**C-axis lattice thermal conductivity at 300 K and heat capacity at 300 K of crystals that contain antimony: calculated values**

We consider 6 crystals that contain antimony. For each of them, c-axis lattice thermal conductivity at 300 K and heat capacity at 300 K were calculated with PET-OMAD-S, using UPET.

```
crystal             c-axis lattice thermal conductivity at 300 K (W/(m K))  isobaric heat capacity at 300 K (J/(K·mol of atoms))
Al4SbAs3 (I-42m)                                                      34.1                                                  22.4
Al2InSbAs2 (I-4m2)                                                    13.7                                                  23.0
InAlSb2 (P-4m2)                                                       11.3                                                  23.5
Al2GaSb3 (P3m1)                                                       31.5                                                  23.2
In2SbP (P-4m2)                                                         9.6                                                  23.6
InAlSb2 (P3m1)                                                         8.9                                                  23.6
```

There is a general trend between the c-axis lattice thermal conductivity at 300 K and the heat capacity at 300 K. It is not strict, but a higher c-axis lattice thermal conductivity at 300 K mostly means a lower heat capacity at 300 K. Al2GaSb3 and Al2InSbAs2 run against this tendency. Although Al2GaSb3 has the higher c-axis lattice thermal conductivity at 300 K (31.5 W/(m K), compared with 13.7 W/(m K) for Al2InSbAs2), its heat capacity at 300 K of 23.2 J/(K·mol of atoms) is higher than the 23.0 J/(K·mol of atoms) of Al2InSbAs2.